**Calculated Young's modulus, band gap, Poisson's ratio and elastic constant C44 of crystals that contain arsenic**

The table lists the Young's modulus, band gap, Poisson's ratio and elastic constant C44 of 10 crystals that contain arsenic, calculated with r2SCAN in GPAW.

```
crystal              Young's modulus (GPa)  band gap (eV)  Poisson's ratio  C44 (GPa)
Mg4AsBr5 (P-62m)                        28           2.44            0.353       17.6
Mg4AsBr3Cl2 (P-62m)                     33           2.70            0.343       18.6
Al2AgAsSe2 (I-4m2)                      61           1.41            0.341       22.2
NaTiAs (P4/nmm)                         62           0.00            0.288       20.7
CsZn4AsP2 (P4/mmm)                      66           0.46            0.241       21.4
CdSnAs2 (I-42d)                         67           0.00            0.299       35.1
Ga2CdPbAs4 (I-42m)                      79           0.00            0.281       39.9
AlIn2As3 (P3m1)                         85           0.70            0.277       29.2
Ga3InAsP3 (P3m1)                       116           1.14            0.256       37.7
NbAs (I4_1md)                          241           0.00            0.267       90.1
```

Mg4AsBr5 marks the lower end of the elastic constant C44 values with 17.6 GPa, and NbAs the upper end with 90.1 GPa. Where the Young's modulus is higher, the elastic constant C44 is mostly higher too. The tendency does not hold between NaTiAs and Al2AgAsSe2: the Young's modulus is 62 GPa for NaTiAs and 61 GPa for Al2AgAsSe2, but the elastic constant C44 is 20.7 GPa for NaTiAs and 22.2 GPa for Al2AgAsSe2, so NaTiAs has the lower elastic constant C44.